We collect here the elastic constant C13 and Debye temperature of 12 crystals that contain gallium. PBEsol calculations in the unnamed code provide every value.

\begin{tabular}{lrrr}
\hline
crystal & structure & C13 (GPa) & elastic Debye temperature (K) \\
\hline
NbGaCl6 & R-3 & 7.07 & 165.4 \\
SrAlGaS4 & P4/nbm & 18.36 & 315.5 \\
MnGaInTe4 & I-4 & 21.57 & 173.8 \\
GaInSb2 & P3m1 & 23.94 & 213.6 \\
AlGaBi2 & I-42d & 32.64 & 187.2 \\
CaGaAsO & P6\_3mc & 35.09 & 362.9 \\
Sc2ZnGa & P4/mmm & 71.61 & 384.7 \\
GaIn3N4 & R3m & 86.12 & 400.8 \\
AlGaInN3 & P3m1 & 89.51 & 545.8 \\
Ga2InN3 & P6\_3mc & 93.66 & 502.5 \\
Lu6AlGaO12 & R-3 & 129.24 & 411.1 \\
AlGa2In2N5 & I-4m2 & 135.97 & 517.5 \\
\hline
\end{tabular}

The table shows a tendency for the Debye temperature to increase along with the elastic constant C13. Compare AlGaBi2 with SrAlGaS4: the elastic constant C13 of AlGaBi2, 32.64 GPa, exceeds that of SrAlGaS4, 18.36 GPa, yet the Debye temperature of AlGaBi2, 187.2 K, is lower than the 315.5 K of SrAlGaS4.